The table lists the calculated minimum optical phonon frequency and shear modulus of 12 crystals of four elements, obtained with PBE in GPAW 26.7.0.

| crystal | min. optical phonon at Γ (cm⁻¹) | shear modulus (GPa) |
|---|---|---|
| Cu3AgSO (R3m) | 57 | 9 |
| HfSi2SnO8 (I-4m2) | 140 | 94 |
| SrAgSeCl (P4/nmm) | 35 | 16 |
| YScGaN3 (P3m1) | 101 | 88 |
| ZnCd2SeS2 (P3m1) | 34 | 19 |
| Rb2KScH6 (Fm-3m) | -103 | 12 |
| Li2AlGaGe2 (R3m) | 68 | 45 |
| MgCdSn2O6 (R3) | 110 | 56 |
| AlIn2As2P (I-4m2) | 59 | 32 |
| LiCuHgI4 (P222) | 32 | 6 |
| MgCd3Te2Se2 (P3m1) | 25 | 14 |
| Cs2Rb2Se3S3 (Cm) | 30 | 6 |

In general, the shear modulus is higher for crystals whose minimum optical phonon frequency is higher. LiCuHgI4 runs against this tendency: its minimum optical phonon frequency is higher than that of Rb2KScH6 (32 cm⁻¹ vs. -103 cm⁻¹), but its shear modulus is lower (6 GPa vs. 12 GPa). Cu3AgSO and ZnCd2SeS2 also run counter to the trend, with minimum optical phonon frequency values of 57 cm⁻¹ and 34 cm⁻¹ but shear modulus values of 9 GPa and 19 GPa, respectively, i.e., a higher minimum optical phonon frequency but a lower shear modulus for Cu3AgSO. Imaginary frequencies are listed as negative values. Their presence shows that the structure is unstable in the given form. The calculations leave open whether all of these crystals can be made, and some of them exist only on paper.